Calculated ionisation energy, band gap and electron affinity of films with (100) faces that contain tin

Calculated values of the ionisation energy, band gap and electron affinity follow for 7 films with (100) faces that contain tin. The method is r2SCAN, and the program is VASP. The crystal structures had been relaxed with PBEsol beforehand.

| crystal | crystal structure | film | ionisation energy (eV) | band gap (eV) | electron affinity (eV) |
|---|---|---|---|---|---|
| Zn2GeSn2O8(100) | C2/m | 10.4 Å | 7.55 | 2.42 | 5.1 |
| SnO2(100) | rutile | 7.1 Å | 8.33 | 2.12 | 6.2 |
| Ca2SnO4(100) | Pbam | 8.6 Å | 5.86 | 2.12 | 3.7 |
| SiGeSn(100) | Ima2 | 6.2 Å, H-capped | 4.77 | 1.43 | 3.3 |
| Si3Sn(100) | Pmma | 7.9 Å, H-capped | 4.80 | 1.15 | 3.7 |
| Sn2SeS(100) | Pmn2_1 | 4.1 Å | 5.03 | 1.11 | 3.9 |
| Si3Sn2C(100) | Imm2 | 11.2 Å | 4.80 | 0.21 | 4.6 |

In the table, Zn2GeSn2O8(100) has the largest band gap, at 2.42 eV, and Si3Sn2C(100) has the smallest band gap, at 0.21 eV. Crystals with a higher ionisation energy mostly have a larger band gap as well. Sn2SeS(100) and SiGeSn(100) run against this tendency. Sn2SeS(100) has the higher ionisation energy, 5.03 eV against 4.77 eV, but its band gap, 1.11 eV, is smaller than the 1.43 eV of SiGeSn(100). Compare SiGeSn(100) and Si3Sn2C(100): ionisation energy 4.77 eV and 4.80 eV, band gap 1.43 eV and 0.21 eV. The first pair is close, the second is not.